The maximum atomic spin moment, change in volume per atom and gap between filled and empty levels shown below were computed for 8 tin-doped crystals using PBEsol in VASP.

```
crystal     crystal structure                      defect  max. spin moment of an atom (μB)  change in volume (%)  gap between filled and empty levels (eV)
LaBiO3                    R3c  Sn-doped, cell of 30 atoms                               0.3                 −1.95                                      0.07
K2Al2Sb2O7              P-3m1  Sn-doped, cell of 26 atoms                               0.3                  1.06                                      0.50
Ga2HgSe4                  I-4  Sn-doped, cell of 35 atoms                               0.2                  1.31                                      0.00
FePO4                  P2_1/c  Sn-doped, cell of 24 atoms                               3.9                  1.80                                      0.00
SrAs2O6                 P-31m  Sn-doped, cell of 27 atoms                               0.1                  3.17                                      0.00
Sc2AlGaO6                  R3  Sn-doped, cell of 40 atoms                               0.3                  4.71                                      0.00
Li2NbCo3O8             P6_3mc  Sn-doped, cell of 28 atoms                               0.3                  4.76                                      0.03
BPO4                      I-4  Sn-doped, cell of 48 atoms                               0.3                  5.77                                      0.28
```

The gap between filled and empty levels does not follow the maximum atomic spin moment in any recognizable way across these crystals.